Computed density, minimum optical phonon frequency and maximum zone-centre phonon frequency without LO shift for a set of crystals that contain aluminium

The table lists the density, minimum optical phonon frequency and maximum zone-centre phonon frequency without LO shift of 13 crystals that contain aluminium, calculated with PET-OMat-S in UPET 0.3.1.

```
crystal	density (g/cm³)	min. optical phonon at Γ (cm⁻¹)	max. phonon at Γ, no LO shift (cm⁻¹)
BaAlCuH6 (F-43m)	3.6	104	1269.01
YAl4N5 (I4/mmm)	4.4	-165	805.66
YAlN2 (R3m)	4.1	149	689.68
Sc2AlFeO6 (R3)	4.2	196	646.42
AlGa2BAs4 (R3m)	4.7	52	613.47
Al4Sb3N (P-43m)	4.3	81	451.56
Al4GaInAs6 (P3m1)	4.2	35	369.39
Al2Co2Cu (R3m)	6.1	84	356.02
AlGaCu2Se4 (I-4)	5.0	58	332.58
Ti3Al2Mo3 (R32)	6.4	103	311.38
AlGa2In2Sb5 (R3m)	5.1	26	302.45
TiAlCu (I4mm)	5.3	183	296.20
AlGa2In3Sb6 (C2)	5.2	43	277.48
```

The density ranges from 3.6 g/cm³ for BaAlCuH6 to 6.4 g/cm³ for Ti3Al2Mo3. Where the maximum zone-centre phonon frequency without LO shift is higher, the density is mostly lower. Compare Al2Co2Cu and AlGa2In2Sb5. The maximum zone-centre phonon frequency without LO shift is higher for Al2Co2Cu (356.02 cm⁻¹) than for AlGa2In2Sb5 (302.45 cm⁻¹), while the density is higher for Al2Co2Cu (6.1 g/cm³) than for AlGa2In2Sb5 (5.1 g/cm³). Averaged over the 3 crystals that contain nitrogen, the density is 4.3 g/cm³. The remaining crystals average 5.0 g/cm³. Negative entries in the table denote imaginary phonon frequencies. Their presence indicates that the structure is not stable in this form. Some of these crystals exist only on paper. Calculations of this kind do not show which of them can be made.